Electron affinity, surface energy and minimum direct gap, films with (11-20) faces

Calculated electron affinity, surface energy and minimum direct gap for 7 films with (11-20) faces. Method PBE, program GPAW.

```
crystal            crystal structure    film  electron affinity (eV)  surface energy (J/m²)  minimum direct gap (eV)
TiSiC2(11-20)                   P3m1   8.1 Å                   3.321                   1.85                      1.0
Ge3C(11-20)                   P6_3mc   3.7 Å                   3.933                   0.32                      0.4
Sr2AgAuBi2(11-20)              P-6m2   9.8 Å                   3.555                   0.56                      0.3
BaSnF6(11-20)                    R-3   7.6 Å                   4.025                   0.14                      5.3
Na3Li3Sb2(11-20)                P3m1  12.7 Å                   2.799                   0.33                      0.8
InBP2(11-20)                    P3m1   7.3 Å                   4.250                   0.02                      1.0
InAs(11-20)                 wurtzite   4.4 Å                   3.497                   0.34                      1.8
```

Range of surface energy: from 0.02 J/m² for InBP2(11-20) to 1.85 J/m² for TiSiC2(11-20). In most rows a larger electron affinity goes with a lower surface energy. Counterexample: electron affinity of Sr2AgAuBi2(11-20) is larger than that of Na3Li3Sb2(11-20) (3.555 eV, 2.799 eV), yet the surface energy of Sr2AgAuBi2(11-20) is higher (0.56 J/m², 0.33 J/m²).